The following table gives calculated longitudinal speed of sound, Debye temperature and density for 10 crystals that contain vanadium. The calculations used PET-OMat-S as implemented in UPET.

| crystal | structure | longitudinal speed of sound (km/s) | elastic Debye temperature (K) | density (g/cm³) |
|---|---|---|---|---|
| VMnO4 | Cmmm | 8.35 | 685.87 | 4.684 |
| KBaV2O6 | Fm-3m | 7.66 | 654.62 | 5.138 |
| Ti2V2PdSi3 | Pmmm | 6.41 | 452.25 | 5.800 |
| TiV2Fe3 | P-3m1 | 6.09 | 415.65 | 7.189 |
| HfTiNbVN4 | P2/m | 7.17 | 604.29 | 8.471 |
| TaNb3VN5 | Cm | 8.21 | 729.66 | 9.077 |
| HfVN2 | P-3m1 | 6.41 | 549.58 | 10.030 |
| Ta2VN3 | P-6 | 6.42 | 536.57 | 11.616 |
| Hf3VWC5 | R3m | 6.44 | 564.07 | 12.173 |
| Ta6VSiC4 | P-6m2 | 5.34 | 383.21 | 12.787 |

The Debye temperature and the longitudinal speed of sound tend to rise together in this table. TaNb3VN5 has a higher Debye temperature than VMnO4 (729.66 K against 685.87 K), yet its longitudinal speed of sound is lower, at 8.21 km/s against 8.35 km/s. VMnO4 shows the highest longitudinal speed of sound in the table (8.35 km/s), while Ta6VSiC4 shows the lowest longitudinal speed of sound (5.34 km/s).